## Computed formation energy, mean nearest-neighbour distance and density of crystals that contain tantalum

Values of formation energy, mean nearest-neighbour distance and density were calculated for 15 crystals that contain tantalum using SevenNet-l3i5 in SevenNet and are tabulated here.

```
crystal	structure	formation energy (eV/atom)	mean nearest-neighbour distance (Å)	density (g/cm³)
HfTaNi2	P4/mmm	-0.31	2.657	12.88
TaSi2	P6_222	-0.48	2.584	8.94
TiTaNbSi6	P2	-0.53	2.564	6.21
TaWMo2P4	Pmm2	-0.75	2.453	9.46
HfTaNbC3	I4mm	-0.74	2.245	11.50
TaNb2N3	C2/m	-0.93	2.164	10.18
Ti2TaNb2N5	C2/m	-1.28	2.138	8.50
RbLaTa2O7	P4/mmm	-2.95	2.128	6.66
TiTaV2C4	P2/c	-0.63	2.112	7.95
TaAlGe2O6	Fm-3m	-1.89	2.057	6.50
LaTaO4	Cmc2_1	-3.24	2.040	7.56
YTaO4	P2_1/c	-3.19	2.029	6.87
Ta3N5	Cmcm	-1.10	2.008	9.75
LuTaO4	Cmc2_1	-3.20	2.006	8.67
TaNbO5	Pm	-2.68	1.949	5.87
```

- The formation energy ranges from −3.24 eV/atom for LaTaO4 to −0.31 eV/atom for HfTaNi2.
- There is a positive tendency: where the formation energy is higher, the mean nearest-neighbour distance is usually larger.
- The tendency does not hold for Ta3N5 and RbLaTa2O7. Although Ta3N5 has a higher formation energy (−1.10 eV/atom against −2.95 eV/atom), its mean nearest-neighbour distance is smaller (2.008 Å against 2.128 Å).
- TaNbO5 and LaTaO4 also run against the tendency. The formation energy of TaNbO5 is higher, at −2.68 eV/atom compared with −3.24 eV/atom, but its mean nearest-neighbour distance, 1.949 Å, is smaller than that of LaTaO4 (2.040 Å).
- Crystals that contain oxygen, 6 in total, average −2.86 eV/atom in formation energy, compared with −0.75 eV/atom for the remaining ones.

Whether each of these crystals can actually be made is not shown by such calculations, and some exist only on paper.